## Calculated volume per atom, density of states near the Fermi level and density of crystals that contain selenium

This table holds calculated volume per atom, density of states near the Fermi level and density for 12 crystals that contain selenium, obtained with PBE+D3(BJ) in VASP 6.6.1. Unlike the other columns, the mean atomic mass was fixed by the formula alone.

```
crystal,structure,volume per atom (Å³),mean atomic mass (u),DOS within 0.2 eV of the Fermi level (states/eV per atom),density (g/cm³)
Re2Te2SeS,P3m1,20.46,123,0.8,9.989
NbReTe2Se2,P3m1,22.34,115,0.8,8.577
Mo3Se4,R-3m,17.58,86,0.6,8.146
Ta2PdSe6,C2/m,21.36,105,0.2,8.138
HfWSe2S2,P3m1,20.50,97,0.2,7.888
Cu2Sb2Se5,P-3m1,21.27,85,0.6,6.639
CuSe,P4/nmm,18.02,71,0.7,6.568
ZrSnTeSe3,P3m1,26.08,96,0.1,6.097
VPSe4,P-6m2,19.91,66,0.3,5.529
Ti2TaSe2S4,P-3m1,19.07,63,0.3,5.444
TiMo2SeS5,P3m1,17.72,53,0.2,4.989
ScNbSe2S2,P3m1,20.19,60,0.9,4.933
```

On the whole, the mean atomic mass rose with the density, though not in every case. A counterexample was Mo3Se4 compared with HfWSe2S2. Its density of 8.146 g/cm³ exceeded the 7.888 g/cm³ of HfWSe2S2, but its mean atomic mass of 86 u was lower than the 97 u of HfWSe2S2. The lower density of HfWSe2S2 came from the room its atoms occupied: 20.50 Å³ per atom, compared with 17.58 Å³ for Mo3Se4. This outweighed their greater mass. Cu2Sb2Se5 and ZrSnTeSe3 likewise departed from the tendency. With 6.639 g/cm³, Cu2Sb2Se5 had a higher density than ZrSnTeSe3, which had 6.097 g/cm³, but the mean atomic mass of Cu2Sb2Se5 (85 u) was lower than that of ZrSnTeSe3 (96 u). Although the atoms of ZrSnTeSe3 were heavier, its volume per atom of 26.08 Å³, against 21.27 Å³ for Cu2Sb2Se5, made it the less dense of the two. Re2Te2SeS had the highest density, 9.989 g/cm³, and ScNbSe2S2 the lowest, 4.933 g/cm³. Across the table, the 3 crystals that contain tellurium had a mean density of 8.221 g/cm³, and the others one of 6.475 g/cm³.

Whether all of these crystals can be made was not settled by the calculations, and some are known only on paper.